### Crystals of space group P4/mmm: formation energy and mean nearest-neighbour distance

The table lists formation energy and mean nearest-neighbour distance for 15 crystals of space group P4/mmm, calculated with SCAN in VASP.

\begin{tabular}{lrr}
\hline
crystal & formation energy (eV/atom) & mean nearest-neighbour distance (Å) \\
\hline
Sr2HfTiO6 & -3.6153 & 2.14 \\
Ca2HfTiO6 & -3.5076 & 2.11 \\
Ba2TiNbO6 & -3.3655 & 2.18 \\
SrTi2PbO6 & -3.0597 & 2.12 \\
Sr2TiSnO6 & -3.0134 & 2.13 \\
Ba2TiSnO6 & -3.0008 & 2.17 \\
Ca2TiSnO6 & -2.9121 & 2.10 \\
SrCaSn2O6 & -2.4537 & 2.18 \\
ZrPbSeO2 & -2.0489 & 2.38 \\
Ca2SnPBr3 & -1.5358 & 2.93 \\
NaAs & -0.3351 & 2.95 \\
AuPdSn4 & -0.2710 & 2.81 \\
TiTaCo6 & -0.1442 & 2.50 \\
GeSnTeS & -0.0536 & 2.91 \\
AgPb & 0.1111 & 3.12 \\
\hline
\end{tabular}

Of the crystals listed, AgPb has the largest mean nearest-neighbour distance and Ca2TiSnO6 the smallest. In most cases, the larger the mean nearest-neighbour distance, the higher the formation energy. Sr2HfTiO6 and Ca2TiSnO6 depart from this. The mean nearest-neighbour distance of Sr2HfTiO6 is larger (2.14 Å against 2.10 Å), but its formation energy is lower (-3.6153 eV/atom against -2.9121 eV/atom).